The following table gathers the maximum gap near the Fermi level and substitution energy of 15 point defects in crystals that contain zinc. All values come from calculations with r2SCAN, carried out in the unnamed plane-wave code.

\begin{tabular}{lrrrr}
\hline
crystal & crystal structure & defect & max. gap near the Fermi level (eV) & substitution energy (eV) \\
\hline
ZnMoO4 & – & B-doped, sheet, cell of 36 atoms & 2.62 & 0.0 \\
Zn3N2 & Ia-3 & Cu-doped, cell of 40 atoms & 0.30 & 1.7 \\
Cu2ZnSnSe4 & I-4 & Li-doped, cell of 32 atoms & 0.34 & -1.9 \\
MgZn2O3 & I-4m2 & Y-doped, −2.4\% biaxial strain in the (001) plane, cell of 30 atoms & 1.87 & -0.2 \\
ZnAg2SiO4 & Pc & Cd-doped, cell of 32 atoms & 0.87 & 1.0 \\
ZnSnP2 & I-42d & Br-doped, cell of 32 atoms & 0.41 & 1.3 \\
TiZnO3 & R3c & Cu-doped, cell of 40 atoms & 1.34 & 2.2 \\
ZnI2 & – & Br-doped, sheet, cell of 36 atoms & 3.29 & -0.4 \\
Mg2Zn5O7 & R3m & Y-doped, cell of 42 atoms & 1.08 & -0.2 \\
NaZnAs & P4/nmm & Cu-doped, cell of 24 atoms & 0.90 & 0.5 \\
ZnAg2GeTe4 & I-4 & As-doped, cell of 32 atoms & 0.36 & 1.0 \\
Mg2ZnCdO4 & Pmm2 & B-doped, cell of 32 atoms & 1.59 & 1.0 \\
Zn2CdHgSe2S2 & Pm & Li-doped, cell of 32 atoms & 1.18 & -1.3 \\
Zn4CdTe4Se & Imm2 & Ag-doped, cell of 50 atoms & 1.55 & 1.5 \\
ZnS & P6\_3mc & Te-doped, cell of 32 atoms & 2.20 & 1.4 \\
\hline
\end{tabular}

For these crystals, knowing the substitution energy tells us little about the maximum gap near the Fermi level, since the two are not clearly related here. If we separate out the 3 crystals that contain selenium, their mean substitution energy comes to −0.6 eV, compared with 0.8 eV for the others.

We treat the defects as neutral, with energies that refer to exchanging atoms with the pure elements.